Results for crystals of the WC type: mean nearest-neighbour distance and lattice parameter c

I calculated the mean nearest-neighbour distance and lattice parameter c of 8 crystals of the WC type with LDA, using SIESTA, and the values are collected below.

| crystal | mean nearest-neighbour distance (Å) | c (Å) |
|---|---|---|
| MoC | 2.17 | 2.7971 |
| TiS | 2.44 | 3.1748 |
| TiSe | 2.57 | 3.3624 |
| FeRu | 2.49 | 3.9903 |
| RuRe | 2.66 | 4.3030 |
| MgBi | 3.12 | 4.6003 |
| AuPt | 2.77 | 4.7540 |
| SnSb | 3.31 | 5.5865 |

- The largest lattice parameter c I found is that of SnSb (5.5865 Å). The smallest lattice parameter c is that of MoC (2.7971 Å).
- The mean nearest-neighbour distance and the lattice parameter c tend to go together: a larger mean nearest-neighbour distance mostly comes with a larger lattice parameter c.
- One exception is TiSe: its mean nearest-neighbour distance is larger than that of FeRu (2.57 Å against 2.49 Å), yet its lattice parameter c is smaller (3.3624 Å against 3.9903 Å).